# Density and volume per atom for a set of crystals that contain oxygen

For 15 crystals that contain oxygen, the table gives the density and volume per atom as calculated with PET-MAD-S 1.6. The calculations were run in UPET 0.3.1. I added the mean atomic mass for comparison. It comes from the formula, not from the calculations.

```
crystal    structure  density (g/cm³)  volume per atom (Å³)  mean atomic mass (u)
ZrGe2SnO6        R3m            5.336                 14.04                 45.12
Ba2NbSnO6     P4/mmm            6.895                 14.02                 58.23
Li2Si2O5        Ccc2            2.461                 11.25                 16.67
V2ZnO6          C2/m            4.423                 10.98                 29.25
Al2WSnO8          Cm            5.673                 11.82                 40.38
LaBO3         P2_1/m            5.130                 12.80                 39.54
Ba2HfTiO6       Pmm2            7.174                 13.82                 59.70
NbInSi2O8      I-4m2            5.104                 10.63                 32.66
BaCdW2O8         I-4            7.098                 14.53                 62.12
CuSbC2O6         R-3            4.519                 11.22                 30.53
Mg4Sb2O9       P-3c1            4.968                 10.80                 32.32
CO2           P6_222            3.034                  8.03                 14.67
Na2TaVO6          R3            5.570                 11.15                 37.39
MgSnO2        P4/nmm            4.879                 14.89                 43.75
ZrHfNb2O8      P-4m2            7.469                 10.81                 48.63
```

Looking down the columns, the crystals with the higher density usually also have the higher mean atomic mass. This does not hold for Na2TaVO6 and MgSnO2. Although Na2TaVO6 has a higher density, 5.570 g/cm³ against 4.879 g/cm³, its mean atomic mass of 37.39 u is lower than the 43.75 u of MgSnO2. The larger volume per atom of MgSnO2 accounts for its lower density. It is 14.89 Å³, against 11.15 Å³ for Na2TaVO6, which more than makes up for the heavier atoms of MgSnO2.